Below you'll find the bulk modulus, mean nearest-neighbour distance and maximum zone-centre phonon frequency without LO shift of 9 crystals of space group Imm2 that contain nitrogen. Everything was calculated in UPET at the PET-MAD-S 1.6 level. The mean atomic mass is fixed by the formula alone and isn't an output of the calculations.

```
crystal	bulk modulus (GPa)	mean nearest-neighbour distance (Å)	max. phonon at Γ, no LO shift (cm⁻¹)	mean atomic mass (u)
Ti2VCN2	266.1	2.0899	643.3	31
GaIn4Sb3N2	66.3	2.3058	568.8	92
Zr3Hf3N8	220.4	2.1113	803.7	66
GaIn2As2N	78.9	2.3535	429.9	77
Zr2NbCN2	225.9	2.2543	589.7	53
AlIn2As2N	81.6	2.3318	445.6	70
Ti2NbCN2	259.0	2.1322	622.9	38
Hf2NbCN2	221.3	2.2377	610.9	82
Ti2MoCN2	266.0	2.1108	666.3	39
```

The highest bulk modulus in the table belongs to Ti2VCN2, at 266.1 GPa, and the lowest to GaIn4Sb3N2, at 66.3 GPa. Mean atomic mass and bulk modulus mostly pull in opposite directions in this table.

Hf2NbCN2 and AlIn2As2N don't follow the trend. The mean atomic mass of Hf2NbCN2 is 82 u, that of AlIn2As2N 70 u, yet Hf2NbCN2 has the higher bulk modulus: 221.3 GPa against 81.6 GPa. The 3 crystals that contain indium have a mean bulk modulus of 75.6 GPa, the rest 243.1 GPa.